For 14 films that contain oxygen, the table gives the ionisation energy and band gap as calculated with PBEsol in the unnamed code.

```
crystal,crystal structure,film,ionisation energy (eV),band gap (eV)
Mg4ZnO5(100),C2/m,4.3 Å,4.377,0.55
GaCuO2(11-20),R-3m,7.4 Å,4.741,0.65
AlCuO2(10-10),P6_3/mmc,7.4 Å,4.846,1.43
HgSO4(100),Pmn2_1,13.1 Å,7.559,1.54
CaO2(010),C2/c,5.3 Å,3.089,1.75
MgZnO2(010),Pmc2_1,5.6 Å,5.441,2.09
ZnPbO2(010),P2_1/m,5.5 Å,5.190,2.48
Gd2O3(0001),P-3m1,5.8 Å,5.824,2.92
ZrHfO4(100),I-4m2,6.0 Å,6.503,3.63
SrHfO3(100),Pnma,8.7 Å,5.881,3.64
La2MgHfO6(11-20),R-3,8.6 Å,5.797,3.67
ThGeO4(001),I4_1/a,8.6 Å,6.790,3.77
Y2O3(0001),P-3m1,5.8 Å,6.402,3.91
HfO2(101),P4_2/nmc,14.6 Å,6.799,4.15
```

The ionisation energy ranges from 3.089 eV for CaO2(010) to 7.559 eV for HgSO4(100). The crystals with a higher ionisation energy mostly also have a larger band gap. Compared with La2MgHfO6(11-20), HgSO4(100) has the higher ionisation energy (7.559 eV against 5.797 eV), yet its band gap is smaller, at 1.54 eV against 3.67 eV.